Below are 15 point defects in crystals that contain indium with their gap between filled and empty levels and defect formation energy. The values come from calculations with r2SCAN, run in VASP 6.6.1.

<table>
<tr><th>crystal</th><th>crystal structure</th><th>defect</th><th>gap between filled and empty levels (eV)</th><th>defect formation energy (eV)</th></tr>
<tr><td>Al5InAs6</td><td>Cm</td><td>As vacancy (site 6 of 6), cell of 23 atoms</td><td>0.000</td><td>4.264</td></tr>
<tr><td>Ga2In3Sb2As3</td><td>R3m</td><td>In-on-Sb antisite (next to 4 In), cell of 30 atoms</td><td>0.000</td><td>1.199</td></tr>
<tr><td>In4PN3</td><td>P-43m</td><td>P vacancy, cell of 31 atoms</td><td>0.000</td><td>1.284</td></tr>
<tr><td>Al4InAs2P3</td><td>R3m</td><td>Al interstitial, cell of 31 atoms</td><td>0.000</td><td>3.468</td></tr>
<tr><td>In6AsP5</td><td>C222</td><td>P vacancy (site 3 of 3), cell of 23 atoms</td><td>0.000</td><td>2.857</td></tr>
<tr><td>Al4In2P5N</td><td>Cm</td><td>P-on-Al antisite (site 3 of 4), cell of 24 atoms</td><td>0.000</td><td>2.944</td></tr>
<tr><td>AlIn4P5</td><td>R3m</td><td>P vacancy (site 3 of 5), cell of 29 atoms</td><td>0.000</td><td>2.873</td></tr>
<tr><td>In7As6P</td><td>R3</td><td>P-on-In antisite (site 2 of 3), cell of 28 atoms</td><td>0.102</td><td>2.651</td></tr>
<tr><td>ScInCdO4</td><td>R3m</td><td>Cd vacancy, cell of 48 atoms</td><td>0.114</td><td>5.878</td></tr>
<tr><td>Al2In2Sb3As</td><td>Pm</td><td>Al-on-In antisite (site 4 of 4), cell of 32 atoms</td><td>0.583</td><td>-0.159</td></tr>
<tr><td>GaIn2P3</td><td>P3m1</td><td>In-on-Ga antisite (site 2 of 2), cell of 36 atoms</td><td>1.034</td><td>0.069</td></tr>
<tr><td>Al3Ga2InN6</td><td>Pm</td><td>N-on-Al antisite (site 3 of 3), cell of 24 atoms</td><td>1.143</td><td>9.188</td></tr>
<tr><td>Al2GaInN4</td><td>P-42m</td><td>N interstitial, cell of 65 atoms</td><td>1.444</td><td>3.800</td></tr>
<tr><td>AlIn3P4</td><td>P-43m</td><td>In-on-Al antisite, cell of 32 atoms</td><td>1.603</td><td>0.709</td></tr>
<tr><td>KInS2</td><td>R-3m</td><td>In-on-K antisite, cell of 28 atoms</td><td>1.875</td><td>2.039</td></tr>
</table>

The mean gap between filled and empty levels is 0.114 eV for the crystals that contain arsenic. There are 6 of them. The mean for all other crystals is 0.801 eV. No clear tendency connects the gap between filled and empty levels with the defect formation energy in these crystals.

We treat neutral defects only. The energies assume exchange of atoms with the pure elements.